The elastic constants C12 of 11 crystals of space group P-62m appear in the table that follows. They come from calculations with PBEsol, carried out in Quantum ESPRESSO. Unlike the other columns, the mean atomic mass needs no calculation beyond the formula itself.

| crystal | mean atomic mass (u) | C12 (GPa) |
|---|---|---|
| Al2Ir | 82.06 | 169.4 |
| TiNiSi | 44.88 | 121.4 |
| TiPdSi | 60.79 | 120.4 |
| Sc3Al3Ga2Ir | 60.83 | 54.5 |
| Sc3Al3Ga2Pt | 61.15 | 52.4 |
| Sc3Al3Ga2Ni | 45.99 | 51.4 |
| Ba2SrCl6 | 63.89 | 33.4 |
| NaCaP | 31.35 | 24.7 |
| CaLiP | 26.00 | 23.5 |
| BaNaP | 63.76 | 20.6 |
| K5AgTe3 | 76.24 | 19.8 |

The mean atomic mass does not follow the elastic constant C12 in any obvious way here. Averaged over the 3 crystals that contain phosphorus, the elastic constant C12 comes to 22.9 GPa, compared with 77.8 GPa for the rest. Calculations of this kind do not show whether all of these crystals can be made, and some of them exist only on paper.